**Table of density of states near the Fermi level and distance to the site's neighbours for point defects in crystals that contain vanadium**

r2SCAN calculations in the unnamed plane-wave code give the density of states near the Fermi level and distance to the site's neighbours of the 12 point defects in crystals that contain vanadium listed here.

| crystal | crystal structure | defect | DOS within 0.4 eV of the Fermi level (states/eV per atom) | mean distance to neighbours (Å) |
|---|---|---|---|---|
| ZrV2 | I4_1/amd | Na-doped, +2.4% biaxial strain in the (001) plane, cell of 24 atoms | 1.4 | 3.23 |
| V5Mo | P-3m1 | Nb-doped, cell of 36 atoms | 1.3 | 2.65 |
| V | bcc | Ag-doped, cell of 54 atoms | 1.5 | 2.72 |
| V3Pt | Pm-3n | Fe-doped, cell of 32 atoms | 1.1 | 2.60 |
| V3Ir | Pm-3n | 12.5% Pt | 0.8 | 2.68 |
| V3Ge | Pm-3n | 16.7% Mo | 1.0 | 2.77 |
| ZrV2CN2 | P3m1 | 12.5% S | 0.4 | 2.44 |
| V2N3 | P-3m1 | Ni-doped, cell of 35 atoms | 0.4 | 2.12 |
| VRu | CsCl type | W-doped, cell of 32 atoms | 1.3 | 2.73 |
| VCrO3 | R3c | Mn-doped, cell of 40 atoms | 0.2 | 2.08 |
| TaV2 | cubic Laves | Sn-doped, cell of 24 atoms | 1.1 | 3.03 |
| TiV7Al4C4 | Pm | 14.3% Nb | 0.5 | 2.15 |

In most cases, the crystals with the larger distance to the site's neighbours also have the higher density of states near the Fermi level. Exceptions exist. For V3Ge with 16.7% Mo, the distance to the site's neighbours is 2.77 Å and the density of states near the Fermi level 1.0 states/eV per atom, for Nb-doped V5Mo they are 2.65 Å and 1.3 states/eV per atom, so the distance to the site's neighbours of V3Ge with 16.7% Mo is larger while its density of states near the Fermi level is lower. One more counterexample is given by Sn-doped TaV2 and Ag-doped V. The distance to the site's neighbours of Sn-doped TaV2, 3.03 Å, is larger than the 2.72 Å of Ag-doped V, yet the density of states near the Fermi level of Sn-doped TaV2, 1.1 states/eV per atom, is lower than the 1.5 states/eV per atom of Ag-doped V. Of all entries, Ag-doped V has the highest density of states near the Fermi level (1.5 states/eV per atom) and Mn-doped VCrO3 the lowest (0.2 states/eV per atom). The distance to the site's neighbours hardly differs between Ag-doped V (2.72 Å) and V3Ir with 12.5% Pt (2.68 Å), while the density of states near the Fermi level does (1.5 states/eV per atom against 0.8 states/eV per atom).